**Crystals that contain cadmium: band gaps**

The table lists the band gaps of 8 crystals that contain cadmium, calculated with PBE in GPAW 26.7.0. Crystal structures come from a prior relaxation with PBEsol. Mean atomic masses are taken from the formula and were not calculated.

| crystal | band gap (eV) | mean atomic mass (u) |
|---|---|---|
| HfCdO3 (R3c) | 2.528 | 68 |
| MgZnCdO3 (P3m1) | 0.590 | 42 |
| Zn3CdTe4 (Pm) | 1.119 | 102 |
| ScAl3Cd2O8 (R-3m) | 2.527 | 34 |
| LiCdCu2 (P6_3/mmc) | 0.000 | 62 |
| Cd3HgSe4 (Pm) | 0.237 | 107 |
| Zn2CdSeS2 (P3m1) | 0.754 | 64 |
| Y2CdSe4 (P3m1) | 0.000 | 87 |

There is no evident relation between band gap and mean atomic mass in these data. For HfCdO3 and ScAl3Cd2O8, the band gap is close (2.528 eV, 2.527 eV), while the mean atomic mass is not (68 u, 34 u). The band gap averages 1.882 eV over the 3 crystals that contain oxygen and 0.422 eV over all others.

Some of these crystals exist only on paper, and calculations of this kind cannot show whether all of them can be made.